Below are the volume per atom, transverse speed of sound, density and longitudinal speed of sound of 10 crystals of space group Cmmm that contain sulfur. None of these numbers are measured. They come from MACE-MPA-0 calculations done in MACE.

| crystal | volume per atom (Å³) | transverse speed of sound (km/s) | density (g/cm³) | longitudinal speed of sound (km/s) |
|---|---|---|---|---|
| Mg5ZnS6 | 17.564 | 3.96 | 2.99 | 6.7 |
| Mg6ZnCdS8 | 18.023 | 3.55 | 3.34 | 6.2 |
| KLiTa2S6 | 21.779 | 2.81 | 4.58 | 5.0 |
| HfTiS4 | 21.095 | 2.49 | 4.65 | 5.1 |
| Ca8Bi4SO | 29.665 | 2.38 | 4.82 | 4.0 |
| AlWS4 | 19.206 | 2.45 | 4.89 | 4.5 |
| Sn8Pb2Te8SeS | 31.945 | 1.73 | 6.49 | 3.1 |
| SnPb5Se2S4 | 27.888 | 1.73 | 7.15 | 3.3 |
| TaSO | 15.486 | 3.03 | 8.19 | 5.7 |
| Bi4TeSO4 | 19.223 | 1.50 | 9.15 | 3.5 |

Of all the entries, Mg5ZnS6 comes out with the highest longitudinal speed of sound (6.7 km/s) and Sn8Pb2Te8SeS with the lowest (3.1 km/s). On the whole, the transverse speed of sound rises along with the longitudinal speed of sound: where the longitudinal speed of sound is higher, the transverse speed of sound is usually higher too. Bi4TeSO4 goes against this. Its longitudinal speed of sound is higher than that of Sn8Pb2Te8SeS (3.5 km/s against 3.1 km/s), yet its transverse speed of sound is lower (1.50 km/s against 1.73 km/s).